Calculated values of mean nearest-neighbour distance, density and formation energy are given below for 11 crystals of space group Imm2. All were obtained with PBEsol in the unnamed code.

```
crystal        mean nearest-neighbour distance (Å)  density (g/cm³)  formation energy (eV/atom)
LaTbFe2Co2                                  2.6039            9.674                       -0.07
CoNiRuGe6                                   2.4372            7.827                       -0.18
In3Sb2As                                    2.7015            5.668                       -0.10
Ga2InSb3                                    2.6719            5.629                       -0.10
Sc2GeTe3Se                                  2.7934            5.525                       -0.89
AlGaInSb3                                   2.6895            5.202                       -0.09
Ga5As4P                                     2.4129            5.101                       -0.33
In5AsP4                                     2.5526            4.952                       -0.20
Mg2CdWO6                                    1.9226            4.922                       -2.02
Ga2InP3                                     2.3818            4.420                       -0.33
Mg4Cd4Te3SeS4                               2.5535            4.289                       -0.82
```

A general tendency is seen: as the formation energy becomes higher, the density mostly becomes higher too. The tendency does not hold for AlGaInSb3 compared with CoNiRuGe6. With formation energy values of -0.09 eV/atom and -0.18 eV/atom, their densities are 5.202 g/cm³ and 7.827 g/cm³, so the density of AlGaInSb3 is lower. At the ends of the range of the density stand LaTbFe2Co2 (9.674 g/cm³) and Mg4Cd4Te3SeS4 (4.289 g/cm³).